Here are outward shift of the neighbours, maximum shift of a host atom and defect formation energy of 10 point defects in crystals that contain scandium. Every number comes from a PBEsol calculation in VASP 6.6.1.

```
crystal    crystal structure                                             defect  mean outward shift of neighbours (Å)  max. shift of a host atom (Å)  defect formation energy (eV)
YSc2N3                 P-3m1                 Sc-on-Y antisite, cell of 24 atoms                                 -0.06                           0.06                        -0.434
CaScPt4                F-43m                Ca-on-Sc antisite, cell of 24 atoms                                  0.03                           0.05                        -0.036
ScAl3             Cu3Au type                Sc-on-Al antisite, cell of 32 atoms                                  0.03                           0.08                         0.048
NaScCdHg                P4mm                Na-on-Cd antisite, cell of 32 atoms                                  0.05                           0.15                         0.645
ScIr2            cubic Laves                Ir-on-Sc antisite, cell of 24 atoms                                 -0.06                           0.17                         1.545
LaScIr4                F-43m                Ir-on-Sc antisite, cell of 24 atoms                                 -0.01                           0.21                         3.941
Sc2AlGaO6                 R3  Ga-on-Sc antisite (site 1 of 2), cell of 40 atoms                                 -0.07                           0.11                         4.013
ScAl2GaO6                 R3                Ga-on-Sc antisite, cell of 40 atoms                                 -0.06                           0.11                         4.015
ScInN2                P4/mmm                In-on-Sc antisite, cell of 32 atoms                                  0.04                           0.07                         4.222
SrScIr4                F-43m                Ir-on-Sc antisite, cell of 24 atoms                                 -0.05                           0.13                         4.553
```

Knowing the defect formation energy of a crystal here tells you little about its outward shift of the neighbours. Outward shift of the neighbours ranges from -0.07 Å for the Ga-on-Sc antisite in Sc2AlGaO6 to 0.05 Å for the Na-on-Cd antisite in NaScCdHg. The defect formation energy of the Ir-on-Sc antisite in LaScIr4 (3.941 eV) is close to that of the Ga-on-Sc antisite in Sc2AlGaO6 (4.013 eV). Their outward shift of the neighbours values, -0.01 Å and -0.07 Å, are not.

The defects are neutral, and their energies are for atoms exchanged with the pure elements.